Calculated distance to the site's neighbours and change in volume per atom of point defects in crystals that contain tin

Below are the distance to the site's neighbours and change in volume per atom of 10 point defects in crystals that contain tin. None of these numbers comes from experiment. They were all calculated in VASP at the PBE level.

```
crystal,crystal structure,defect,mean distance to neighbours (Å),change in volume (%)
Si4SnC5,R3m,20% N,1.917,-0.5
TiSnO4,I-4m2,"Ta-doped, cell of 30 atoms",1.994,-0.4
GeSn4C3,P-43m,12.5% Ga,2.213,-3.0
SiSnC2,P6_3mc,12.5% Bi,2.288,1.7
Si4Sn3,R3m,16.7% Al,2.488,-3.1
SiSn,R3m,6.25% P,2.653,0.1
Au5Sn,R32,5% Cu,2.924,-1.2
WSn2,P6_222,5.56% Sb,2.989,0.5
SnPbTeS,R3m,"In-doped, cell of 28 atoms",3.019,-2.5
Ta3Sn,Pm-3n,"Zr-doped, cell of 32 atoms",3.128,0.7
```

Start with the extremes. SiSnC2 with 12.5% Bi has the largest change in volume per atom in the table, at 1.7 %. Si4Sn3 with 16.7% Al has the smallest, at −3.1 %. Look at the change in volume per atom and distance to the site's neighbours columns side by side. No clear trend appears in this set.